The formation energy, mean nearest-neighbour distance, minimum direct gap and density shown for the following 10 crystals of four elements were obtained by calculation, with PBEsol as the method and VASP 6.6.1 as the code.

```
crystal,formation energy (eV/atom),mean nearest-neighbour distance (Å),minimum direct gap (eV),density (g/cm³)
K2LiBiI6 (Fm-3m),-1.13,3.155,2.24,4.25
Mg2AlAgTe4 (I-42m),-0.55,2.685,1.66,4.55
Al2AgAsSe2 (I-4m2),-0.50,2.463,0.78,4.60
Zn2CdHg3S6 (P3m1),-0.43,2.430,0.20,6.18
GaCuSeS (P-4),-0.53,2.316,0.52,5.11
YScAlN3 (P2/c),-1.61,2.170,0.29,4.96
Ca2ScBiO6 (P4/mmm),-2.33,2.159,0.27,5.22
Ca2AlBiO6 (Fm-3m),-2.26,2.072,0.65,5.68
BaV2Ni2O8 (R-3),-2.12,1.852,0.98,5.06
MgVPO6 (Cm),-2.41,1.654,2.18,3.13
```

In most cases, a crystal whose density is higher has a smaller minimum direct gap. One exception is Ca2AlBiO6. Its density of 5.68 g/cm³ is higher than the 4.96 g/cm³ of YScAlN3, but its minimum direct gap, 0.65 eV, is larger than that of YScAlN3, 0.29 eV.